The table lists the densities of states near the Fermi level of 9 crystals that contain hafnium, calculated with LDA in PySCF 2.15.1. A prior relaxation with r2SCAN provided the crystal structures for these calculations. The mean atomic mass requires no calculation beyond the formula itself.

```
crystal	mean atomic mass (u)	DOS within 0.2 eV of the Fermi level (states/eV per atom)
HfW2Si6 (C2/m)	79	0.22
HfGeSnC (P3m1)	95	0.49
HfCu2P2 (P-3m1)	74	0.12
HfN (NiAs type)	96	0.25
Hf4O (Pm-3m)	146	0.73
HfSi (Pnma)	103	0.23
Sr2HfFeO6 (Fm-3m)	51	0.37
Li5HfAs2N (P4/mmm)	42	0.10
La2HfTe2N2 (P-6m2)	106	0.49
```

The density of states near the Fermi level ranges from 0.10 states/eV per atom for Li5HfAs2N to 0.73 states/eV per atom for Hf4O. As a tendency, the mean atomic mass grows with the density of states near the Fermi level across these crystals. The tendency does not hold for HfGeSnC and HfSi. With 0.49 states/eV per atom against 0.23 states/eV per atom, HfGeSnC leads in density of states near the Fermi level, while its mean atomic mass of 95 u is lower than the 103 u of HfSi.